Calculated elastic constant C44 and Young's modulus of crystals of two elements

Listed here are 18 crystals of two elements together with their elastic constant C44 and Young's modulus, which were computed with PET-OMat-S using UPET 0.3.1. The column of mean atomic masses is taken from the formulas and does not come from the calculations.

```
crystal,C44 (GPa),Young's modulus (GPa),mean atomic mass (u)
TaRe2 (CdI2 type),122.95,316,184
TaW (CsCl type),60.38,181,182
CuIr2 (I4/mcm),72.36,134,149
TaN (WC type),182.02,538,97
HfV2 (cubic Laves),2.77,7,93
Ti3Au (Cu3Au type),38.09,82,85
TiMo3 (Pm-3n),66.46,232,84
AlMo3 (Cu3Au type),83.01,126,79
AlSb (wurtzite),24.29,70,74
Co3Mo (Cu3Au type),156.66,308,68
TaAl3 (I4/mmm),93.51,215,65
NiCu11 (P-6m2),42.26,139,63
VCu8 (I4/mmm),76.43,117,62
ScSe (NiAs type),65.31,105,62
Cr2Al (I4/mmm),95.59,228,44
NbAl5 (R-3c),88.26,174,38
LiZn (CsCl type),43.28,46,36
Li9Si4 (P6_3/mmc),24.12,71,13
```

The Young's modulus is highest for TaN, at 538 GPa, and lowest for HfV2, at 7 GPa. There is a general tendency for the elastic constant C44 to be higher in crystals whose Young's modulus is higher. The tendency does not hold for every pair. TaW has the higher Young's modulus (181 GPa against 126 GPa for AlMo3), yet its elastic constant C44 of 60.38 GPa is lower than that of AlMo3, at 83.01 GPa. For the 4 crystals that contain tantalum, the mean Young's modulus comes to 312 GPa, and for the others to 131 GPa.